A table of crystals that contain lanthanum with their volume per atom and elastic constant C13

For 14 crystals that contain lanthanum, the table gives the volume per atom and elastic constant C13. These are calculated values, obtained with r2SCAN in the unnamed plane-wave code.

```
crystal,structure,volume per atom (Å³),C13 (GPa)
LaRu3B2,P6/mmm,13.569,138.6
LaScAl2O6,P-3m1,11.843,158.9
LaH2F,P6/mmm,17.606,9.6
KLaHfO4,P4/nmm,15.726,76.7
La2Si3N4O3,P-42_1m,12.964,96.7
LaSi2Ge2,P-3m1,21.713,48.5
La3TeS2,I4/mmm,28.611,20.6
La3Te2S,I4/mmm,31.478,27.7
KLaZr2O6,P4/mmm,14.107,102.4
La2MnCdO6,R-3,12.903,96.9
Ba2LaSbO6,R-3,16.163,92.1
Ca3La3Pb2,R-3m,32.556,12.7
LaPtSb,P-6m2,25.609,48.4
LaScPb,I4/mmm,30.362,32.2
```

The elastic constant C13 ranges from 9.6 GPa for LaH2F up to 158.9 GPa for LaScAl2O6. Crystals with a higher elastic constant C13 mostly have a smaller volume per atom. LaScPb and LaH2F go against the tendency. Although the elastic constant C13 of LaScPb is higher (32.2 GPa versus 9.6 GPa), its volume per atom is larger than that of LaH2F (30.362 Å³ versus 17.606 Å³). Likewise, LaRu3B2 has a higher elastic constant C13 than La2MnCdO6 (138.6 GPa and 96.9 GPa), while its volume per atom is larger: 13.569 Å³ for LaRu3B2 and 12.903 Å³ for La2MnCdO6. Averaged over the 6 crystals that contain oxygen, the elastic constant C13 is 104.0 GPa, compared with 42.3 GPa for the remaining crystals.